Ran 9 crystals that contain ruthenium in VASP with mBEEF. The table lists the resulting formation energy, density of states near the Fermi level and density. Not computed: mean atomic mass. It is fixed by the formula.

| crystal | structure | formation energy (eV/atom) | DOS within 0.2 eV of the Fermi level (states/eV per atom) | mean atomic mass (u) | density (g/cm³) |
|---|---|---|---|---|---|
| RuB2 | P6_3/mmc | −0.232 | 0.40 | 40.9 | 7.78 |
| IrRuO4 | Cmmm | −1.040 | 0.44 | 59.5 | 9.45 |
| Ti3Ru | Cmcm | −0.403 | 0.91 | 61.2 | 6.57 |
| V3Ru | Cmcm | −0.370 | 0.53 | 63.5 | 8.04 |
| Ti2AlRu3 | P4/mmm | −0.908 | 0.39 | 71.0 | 8.49 |
| Ti2RuMo2 | I4/mmm | −0.476 | 0.46 | 77.7 | 8.62 |
| NbRuMo2 | F-43m | −0.058 | 0.89 | 96.5 | 10.41 |
| Ta2AlRu3 | P4/mmm | −0.639 | 0.75 | 115.3 | 13.12 |
| HfTlIrRu | F-43m | −0.332 | 0.15 | 169.0 | 16.92 |

Largest value of formation energy is for NbRuMo2 (−0.058 eV/atom). Smallest is for IrRuO4 (−1.040 eV/atom). Checked density of states near the Fermi level against formation energy. No clear relation in this set.